Calculated shear modulus, volume per atom and transverse speed of sound of elemental crystals

Below are calculated values of shear modulus, volume per atom and transverse speed of sound for 11 elemental crystals. The calculations used PET-OMat-S in UPET.

```
crystal       shear modulus (GPa)  volume per atom (Å³)  transverse speed of sound (km/s)
Y (P6_3/mmc)                 20.1                  32.3                              2.10
Hf (hcp)                     58.4                  22.4                              2.10
Si (diamond)                 59.6                  20.4                              5.11
As (Pm-3m)                   31.9                  20.4                              2.29
Li (hcp)                      4.3                  20.1                              2.74
Si (R-3)                     55.2                  18.2                              4.65
Cr (bcc)                    117.9                  11.6                              3.98
Co (Fd-3m)                   77.6                  11.4                              3.01
Ni (I4/mmm)                  93.3                  10.9                              3.21
Ni (fcc)                     93.1                  10.8                              3.21
C (diamond)                 493.2                   5.7                             11.88
```

Where the shear modulus is higher, the volume per atom is mostly smaller. Hf has a higher shear modulus than Li, at 58.4 GPa against 4.3 GPa. Yet its volume per atom is larger, at 22.4 Å³ against 20.1 Å³. The shear modulus is highest for C, with 493.2 GPa. It is lowest for Li, with 4.3 GPa.